# Mean nearest-neighbour distance, density and formation energy of crystals of space group Cm that contain tin

Here you find calculated mean nearest-neighbour distance, density and formation energy for 10 crystals of space group Cm that contain tin. The method is PBEsol, and the program is the unnamed code. No calculation is needed for the mean atomic mass. The formula gives it.

| crystal | mean nearest-neighbour distance (Å) | density (g/cm³) | mean atomic mass (u) | formation energy (eV/atom) |
|---|---|---|---|---|
| SiSnPbC | 2.26 | 7.327 | 91.50 | 0.43 |
| GeSn3Pb4 | 2.80 | 7.183 | 157.19 | 0.21 |
| Si8SnC3 | 1.94 | 3.389 | 31.62 | 0.15 |
| Si3Sn2 | 2.46 | 4.221 | 64.33 | 0.12 |
| Si5Ge2Sn | 2.39 | 3.774 | 50.55 | 0.07 |
| In3AgAu2Sn6 | 2.91 | 9.006 | 129.88 | -0.07 |
| Sn2P2IBr | 2.66 | 4.894 | 84.36 | -0.14 |
| SnPBr | 2.62 | 4.610 | 76.53 | -0.20 |
| Ge3SnTe2Se2 | 2.74 | 6.187 | 93.72 | -0.21 |
| ZnCu2SnSe3S | 2.34 | 5.528 | 72.52 | -0.39 |

As a rule, a larger mean nearest-neighbour distance comes with a higher mean atomic mass. There may be exceptions. Take Si3Sn2 and SiSnPbC. The mean nearest-neighbour distance of Si3Sn2 is larger (2.46 Å vs. 2.26 Å), but its mean atomic mass is lower (64.33 u vs. 91.50 u). This goes against the trend. Si8SnC3 has the smallest mean nearest-neighbour distance of all entries. In3AgAu2Sn6 has the largest mean nearest-neighbour distance.